Films that contain oxygen: minimum direct gap, electron affinity and ionisation energy

Each row is one of 16 films that contain oxygen, with its calculated minimum direct gap, electron affinity and ionisation energy. The method was PBE, and the program was SIESTA. Before these calculations, each structure was relaxed with PBEsol.

<table>
<tr><th>crystal</th><th>crystal structure</th><th>film</th><th>minimum direct gap (eV)</th><th>electron affinity (eV)</th><th>ionisation energy (eV)</th></tr>
<tr><td>SrHfO3(100)</td><td>I4/mcm</td><td>11.4 Å</td><td>4.13</td><td>1.6</td><td>5.70</td></tr>
<tr><td>Ca3CdO4(110)</td><td>P4/mmm</td><td>11.9 Å</td><td>2.28</td><td>1.8</td><td>3.77</td></tr>
<tr><td>Al2O3(0001)</td><td>R-3c</td><td>6.5 Å</td><td>5.26</td><td>1.8</td><td>7.05</td></tr>
<tr><td>Mg3ZnO4(110)</td><td>P4/mmm</td><td>8.5 Å</td><td>3.05</td><td>1.9</td><td>4.64</td></tr>
<tr><td>KLaHf2O6(100)</td><td>I-42m</td><td>8.5 Å</td><td>3.74</td><td>2.0</td><td>5.61</td></tr>
<tr><td>NaNbO3(11-20)</td><td>R3c</td><td>5.5 Å</td><td>3.33</td><td>2.2</td><td>5.53</td></tr>
<tr><td>Sc2O3(100)</td><td>C2/m</td><td>17.2 Å</td><td>3.54</td><td>2.3</td><td>5.81</td></tr>
<tr><td>Mg2ZnSnO4(110)</td><td>I4mm</td><td>8.7 Å</td><td>2.02</td><td>2.7</td><td>4.68</td></tr>
<tr><td>MgAlInO4(11-20)</td><td>R3m</td><td>6.6 Å</td><td>2.02</td><td>3.8</td><td>5.76</td></tr>
<tr><td>AlGaO3(110)</td><td>C2/m</td><td>5.8 Å</td><td>3.18</td><td>4.0</td><td>7.06</td></tr>
<tr><td>SiO2(110)</td><td>rutile</td><td>5.9 Å</td><td>4.12</td><td>4.0</td><td>8.13</td></tr>
<tr><td>Al2SiGeO7(010)</td><td>Cm</td><td>11.8 Å</td><td>2.92</td><td>4.2</td><td>7.02</td></tr>
<tr><td>Li2TaNbO6(010)</td><td>Amm2</td><td>9.8 Å</td><td>3.02</td><td>4.3</td><td>7.37</td></tr>
<tr><td>Zn3CdO4(010)</td><td>Cm</td><td>6.6 Å</td><td>1.34</td><td>4.6</td><td>5.93</td></tr>
<tr><td>CdSnO3(11-20)</td><td>R-3</td><td>8.2 Å</td><td>1.23</td><td>5.5</td><td>6.78</td></tr>
<tr><td>GeSnO4(010)</td><td>P2_1/c</td><td>7.4 Å</td><td>1.07</td><td>6.3</td><td>7.30</td></tr>
</table>

The largest electron affinity belongs to GeSnO4(010) (6.3 eV), and the smallest electron affinity to SrHfO3(100) (1.6 eV). Electron affinity and minimum direct gap run in opposite directions, as a rule. A larger electron affinity mostly comes with a smaller minimum direct gap. One exception is SiO2(110). Its electron affinity is larger than that of Ca3CdO4(110), 4.0 eV against 1.8 eV. Yet its minimum direct gap is larger, 4.12 eV against 2.28 eV. The crystals that contain tin, 3 of them, have a mean electron affinity of 4.8 eV. For those that do not, it is 3.0 eV.